**Crystals of space group Pm: transverse speed of sound, density, mean nearest-neighbour distance and Young's modulus**

The transverse speed of sound, density, mean nearest-neighbour distance and Young's modulus shown here for 15 crystals of space group Pm are calculated values. UPET 0.3.1 was used, with PET-OMat-S as the method.

```
crystal	transverse speed of sound (km/s)	density (g/cm³)	mean nearest-neighbour distance (Å)	Young's modulus (GPa)
Hf2Ti5IrSi8	3.4	6.860	2.506	204
Al2AsP	3.8	2.995	2.414	107
Ta3NiSi4	2.5	10.071	2.429	175
TaNb7C2N2	3.2	8.672	2.186	234
MnFe2CoB4	4.6	6.955	1.970	375
ZrCu2PbTe4	1.7	6.940	2.688	53
TaNb3P2N2	3.5	8.291	2.230	259
NiPd3SiGe3	2.3	8.345	2.450	121
ZrNb2IrSi4	2.9	7.691	2.520	171
Ti3WSi2Ge2	2.8	7.069	2.637	152
Ga3In3SbAs2P3	2.6	4.872	2.505	80
Zr2NbNiSi4	3.4	5.842	2.490	172
TaNb2MoAs8	3.1	8.090	2.621	192
Ti3NiPd4Si8	2.6	6.044	2.433	110
TiNiIr2Si4	1.5	8.863	2.356	55
```

In general, the Young's modulus is higher where the transverse speed of sound is higher. Al2AsP and Ta3NiSi4 go against this. Although the transverse speed of sound of Al2AsP (3.8 km/s) is higher than that of Ta3NiSi4 (2.5 km/s), a lower Young's modulus is obtained for Al2AsP: 107 GPa against 175 GPa. The Young's modulus of MnFe2CoB4, 375 GPa, is the highest value in the table. At the other end, 53 GPa is obtained for ZrCu2PbTe4.